## Computed data for crystals that contain iodine: band gaps

For 8 crystals that contain iodine, the table gives the band gaps as calculated with r2SCAN+rVV10 in VASP. Prior to these calculations, the structures were relaxed with PBEsol. The mean atomic mass is not computed but derived from the chemical formula.

| crystal | structure | band gap (eV) | mean atomic mass (u) |
|---|---|---|---|
| AuAsPI | Pmm2 | 0.000 | 107.4 |
| Fe2AsI | P-6m2 | 0.000 | 78.4 |
| LiAlPI | P6_3mc | 0.000 | 47.9 |
| TlAgI2 | P4/mmm | 0.733 | 141.5 |
| In2IBr | Amm2 | 0.910 | 109.1 |
| LiTlI2 | P4/mmm | 1.852 | 116.3 |
| TlAg2I3 | Cmcm | 2.565 | 133.5 |
| Na3LiICl3 | R3m | 3.477 | 38.6 |

Across the table, the mean atomic mass gives no clear indication of the band gap.